The table covers 20 films with (11-20) faces. Their minimum direct gap, surface energy and mean nearest-neighbour distance were not measured but calculated, using LDA as implemented in Quantum ESPRESSO 7.5.

| crystal | crystal structure | film | minimum direct gap (eV) | surface energy (J/m²) | mean nearest-neighbour distance (Å) |
|---|---|---|---|---|---|
| LiAsO3(11-20) | R-3 | 7.2 Å | 2.744 | 1.3 | 1.81 |
| ScAlN2(11-20) | R3m | 4.8 Å | 1.573 | 1.9 | 1.88 |
| ScAlO3(11-20) | R3c | 10.1 Å | 3.910 | 1.8 | 1.88 |
| Al2CO(11-20) | P-6m2 | 3.4 Å | 2.486 | 1.4 | 1.89 |
| LiGaO2(11-20) | R-3m | 7.2 Å | 2.610 | 1.9 | 1.90 |
| ZnCdO2(11-20) | R3m | 5.0 Å | 1.022 | 1.0 | 1.92 |
| AlB3As2P2(11-20) | R3m | 3.4 Å | 1.472 | 1.0 | 1.94 |
| Sc2InN3(11-20) | P3m1 | 3.4 Å | 1.476 | 1.6 | 1.98 |
| YScAlN3(11-20) | P3m1 | 6.3 Å | 1.443 | 2.2 | 1.99 |
| YSc2AlN4(11-20) | R3m | 7.9 Å | 0.651 | 2.7 | 2.06 |
| Si2Ge2SnC(11-20) | P3m1 | 3.8 Å | 0.820 | 1.0 | 2.11 |
| KScO2(11-20) | R-3m | 7.9 Å | 2.661 | 1.3 | 2.17 |
| RbScO2(11-20) | R-3m | 9.6 Å | 2.568 | 1.0 | 2.19 |
| Sr2CaF6(11-20) | P-3m1 | 3.9 Å | 6.018 | 0.6 | 2.26 |
| Zn5Se2S3(11-20) | R3m | 7.6 Å | 2.284 | 0.5 | 2.28 |
| Al2Ga3As2P3(11-20) | R3m | 3.9 Å | 1.917 | 0.8 | 2.30 |
| RbLaF4(11-20) | R-3m | 8.3 Å | 5.945 | 0.5 | 2.36 |
| GaAl3As4(11-20) | R3m | 10.0 Å | 1.125 | 0.9 | 2.42 |
| Hg3TeS2(11-20) | P3m1 | 8.5 Å | 0.590 | 0.2 | 2.51 |
| Cd2TeSe(11-20) | P3m1 | 11.0 Å | 1.180 | 0.3 | 2.62 |

The minimum direct gap was largest for Sr2CaF6(11-20) and smallest for Hg3TeS2(11-20), with values of 6.018 eV and 0.590 eV. No clear connection between the minimum direct gap and the mean nearest-neighbour distance appeared in these data.